Calculated densities of states near the Fermi level of crystals of three elements

The table lists the densities of states near the Fermi level of 11 crystals of three elements, calculated with PBE in FLEUR MaX-R8.1. The structures had been relaxed beforehand with PBEsol. The mean atomic mass was not a calculated result but followed from the formula.

\begin{tabular}{lrrr}
\hline
crystal & structure & DOS within 0.2 eV of the Fermi level (states/eV per atom) & mean atomic mass (u) \\
\hline
SrZrPt4 & F-43m & 0.5 & 159.86 \\
BaLa2Zr & P-6m2 & 1.5 & 126.59 \\
ZrMnAu & C2/m & 0.8 & 114.38 \\
SiGe2Pb & P3m1 & 0.1 & 95.14 \\
WMoC2 & P-3m1 & 0.3 & 75.95 \\
ScZnPd & Cmcm & 0.6 & 72.25 \\
HfTiB2 & P4/mmm & 0.6 & 61.99 \\
CoNi2Cu2 & R3m & 0.9 & 60.68 \\
NbAl2Ni & I-4m2 & 0.8 & 51.39 \\
HfTi3N4 & P4/mmm & 0.4 & 47.26 \\
ZrTiSi4 & Amm2 & 0.2 & 41.91 \\
\hline
\end{tabular}

For density of states near the Fermi level, the extremes were BaLa2Zr at 1.5 states/eV per atom and SiGe2Pb at 0.1 states/eV per atom. The mean atomic mass and the density of states near the Fermi level did not appear to be related in any clear way here.